Here are 15 crystals with the bcc structure with their density and lattice parameter a. The values come from AM05 calculations run in Quantum ESPRESSO.

| crystal | density (g/cm³) | a (Å) |
|---|---|---|
| Cs | 1.9 | 6.17 |
| Rb | 1.6 | 5.68 |
| Na | 1.0 | 4.21 |
| Bi | 11.6 | 3.92 |
| In | 7.4 | 3.72 |
| Sb | 7.8 | 3.72 |
| Li | 0.6 | 3.46 |
| As | 6.9 | 3.30 |
| Ta | 17.1 | 3.28 |
| Nb | 8.8 | 3.27 |
| Au | 19.2 | 3.24 |
| Mo | 10.4 | 3.13 |
| Pt | 21.5 | 3.11 |
| Ir | 22.1 | 3.07 |
| Fe | 8.6 | 2.78 |

The largest lattice parameter a belongs to Cs (6.17 Å), the smallest to Fe (2.78 Å). There is a rough inverse trend. A higher density usually comes with a smaller lattice parameter a. This does not hold for Bi and As, though: the density of Bi is higher (11.6 g/cm³ compared with 6.9 g/cm³), yet its lattice parameter a is larger than that of As (3.92 Å compared with 3.30 Å). A further exception: Ta has a higher density than Fe (17.1 g/cm³ and 8.6 g/cm³), and still its lattice parameter a of 3.28 Å is larger than the 2.78 Å of Fe.